For 9 crystals of four elements, the table gives the density and formation energy that PBE calculations in Quantum ESPRESSO 7.5 yield.

| crystal | density (g/cm³) | formation energy (eV/atom) |
|---|---|---|
| NaLiTa2O4 (P-3m1) | 9.10 | −2.2691 |
| HfTiSi2Ge2 (F222) | 7.33 | −0.4379 |
| Ba2HfTiO6 (Pmm2) | 7.06 | −3.2267 |
| BaMnBiAs (I4/mmm) | 6.82 | −0.6230 |
| Sr3Hf2NbO9 (P4/mmm) | 6.79 | −3.1533 |
| GaIn2BiSe6 (R3) | 6.07 | −0.3965 |
| BaCa2Ti3O9 (Cmmm) | 4.60 | −3.0825 |
| Sr2TiNbS6 (P4/mmm) | 3.77 | −1.4394 |
| KCa4AsO3 (P-6m2) | 2.44 | −1.9337 |

The data give no clear link between the density and the formation energy. The formation energy ranges from −3.2267 eV/atom for Ba2HfTiO6 to −0.3965 eV/atom for GaIn2BiSe6. The results do not tell us whether each of these crystals can be made. Some are known only on paper.